### Surface energy and mean nearest-neighbour distance of films with (0001) faces that contain nickel

The table below holds 13 films with (0001) faces that contain nickel. Its columns give the surface energy and mean nearest-neighbour distance. The values come from calculations with MACE-MPA-0 in MACE.

```
crystal,crystal structure,film,surface energy (J/m²),mean nearest-neighbour distance (Å)
In3Ni2(0001),P-3m1,10.5 Å,0.90,2.690
InNi3(0001),P6_3/mmc,8.3 Å,1.53,2.541
TiNi3(0001),P6_3/mmc,18.7 Å,1.94,2.505
Ni(0001),hcp,10.0 Å,2.56,2.482
MnFe2Ni9(0001),P-3m1,12.1 Å,2.52,2.478
AlGa8Ni6(0001),R-3,9.7 Å,1.32,2.462
CoNi3(0001),P6_3/mmc,6.0 Å,2.08,2.455
Al3Ni2(0001),P-3m1,14.8 Å,1.75,2.437
Fe2Ni(0001),CdI2 type,4.8 Å,2.30,2.376
Fe3Ni2(0001),R-3m,4.1 Å,2.20,2.310
MgNi4S6(0001),R-3,16.0 Å,0.90,2.275
Ni3S2(0001),R32,9.3 Å,1.17,2.221
TiNiO3(0001),R-3,9.2 Å,1.27,1.871
```

There is no clear tendency linking the surface energy to the mean nearest-neighbour distance here. The range of the mean nearest-neighbour distance runs from 1.871 Å for TiNiO3(0001) to 2.690 Å for In3Ni2(0001).